### Calculated mean nearest-neighbour distance, formation energy, density and density of states near the Fermi level of crystals that contain boron

For 19 crystals that contain boron, the mean nearest-neighbour distance, formation energy, density and density of states near the Fermi level come from calculations with PBEsol in VASP. The table collects them.

```
crystal    structure  mean nearest-neighbour distance (Å)  formation energy (eV/atom)  density (g/cm³)  DOS within 0.2 eV of the Fermi level (states/eV per atom)
AlB4As2P3        R3m                                 2.03                     -0.1486              3.7                                                       0.07
Hf6SiSnB         P-6                                 2.65                     -0.5535             12.3                                                       0.51
AlBSbAs         P3m1                                 2.31                      0.3667              4.8                                                       0.26
CoPtB2        Pmn2_1                                 1.96                     -0.2217             12.3                                                       0.40
MnFeB           Ima2                                 2.10                     -0.4014              8.0                                                       1.11
InB2Sb3         Imm2                                 2.37                      0.3775              6.2                                                       0.13
Sc6SnB2Sb     P4/mmm                                 2.48                     -0.6713              4.6                                                       0.37
MgAlB2C2        Pmm2                                 1.85                      0.2626              2.5                                                       0.19
FeCoB2        Pmc2_1                                 1.95                     -0.4532              7.4                                                       0.58
ScB2C2        P4/mbm                                 1.71                     -0.4236              3.4                                                       0.17
TiVB2           Amm2                                 2.03                     -0.8884              5.2                                                       0.47
CuAg2BN2      I4/mmm                                 1.91                      0.6497              6.7                                                       0.41
YScBN3          I4mm                                 1.66                     -0.8121              4.4                                                       0.05
WBC            P-6m2                                 1.92                      0.5807             12.8                                                       0.51
YNi2B2C       I4/mmm                                 1.85                     -0.5586              6.3                                                       0.47
MnFe2CoB4         Pm                                 1.95                     -0.4698              7.2                                                       0.58
Nb4BCO2        P-3m1                                 2.21                     -1.2527              7.7                                                       0.34
Mg3PbB         Pm-3m                                 2.51                      0.1725              4.9                                                       0.51
MnCoB2        Pmn2_1                                 1.96                     -0.4848              7.2                                                       0.52
```

The highest density of states near the Fermi level belongs to MnFeB, at 1.11 states/eV per atom. The lowest belongs to YScBN3, at 0.05 states/eV per atom. In general, a higher density of states near the Fermi level goes with a higher density. Mg3PbB and Nb4BCO2 go against this. Mg3PbB has a higher density of states near the Fermi level (0.51 states/eV per atom against 0.34 states/eV per atom), yet its density is lower (4.9 g/cm³ against 7.7 g/cm³). MnFe2CoB4 and CoPtB2 also break the trend. MnFe2CoB4 has the higher density of states near the Fermi level (0.58 states/eV per atom against 0.40 states/eV per atom), but its density is lower (7.2 g/cm³ against 12.3 g/cm³).